**Computed maximum atomic spin moment and band gap on the k-point mesh across crystals that contain vanadium**

Here are 11 crystals that contain vanadium, with their maximum atomic spin moment and band gap on the k-point mesh as calculated with PBE+U using VASP 6.6.1. Zero stands for any gap under 0.1 eV. Of all the numbers in the table, only the mean atomic mass is fixed by the formula instead of calculated.

| crystal | structure | max. spin moment of an atom (μB) | mean atomic mass (u) | gap on the k-point mesh (eV) |
|---|---|---|---|---|
| EuV6Ge6 | P6/mmm | 6.60 | 69 | 0.00 |
| VTl3F8 | Cmcm | 0.00 | 68 | 0.94 |
| V9Ag3O16 | P-4m2 | 1.96 | 37 | 0.00 |
| V2SbO6 | P4_2nm | 1.87 | 36 | 0.89 |
| VMnAgO5 | Pmn2_1 | 3.72 | 37 | 0.00 |
| Na2VGeO5 | P4/nmm | 1.04 | 28 | 2.17 |
| Ca2TiVO6 | P-1 | 0.97 | 27 | 1.18 |
| Li3VF6 | P2_1/c | 1.90 | 19 | 2.57 |
| Na6TiV2F18 | P-3m1 | 0.98 | 23 | 1.92 |
| Li3LuV4O12 | P1 | 0.99 | 30 | 1.09 |
| V3Cr2O9 | Cc | 3.71 | 29 | 1.10 |

Where the mean atomic mass is higher, the band gap on the k-point mesh is mostly smaller. The tendency has exceptions, among them VTl3F8 and V9Ag3O16. Although the mean atomic mass of VTl3F8 is higher, at 68 u against 37 u, its band gap on the k-point mesh is larger: 0.94 eV against 0.00 eV. Among the 3 crystals that contain fluorine, the mean band gap on the k-point mesh is 1.81 eV. For all the others it is 0.80 eV.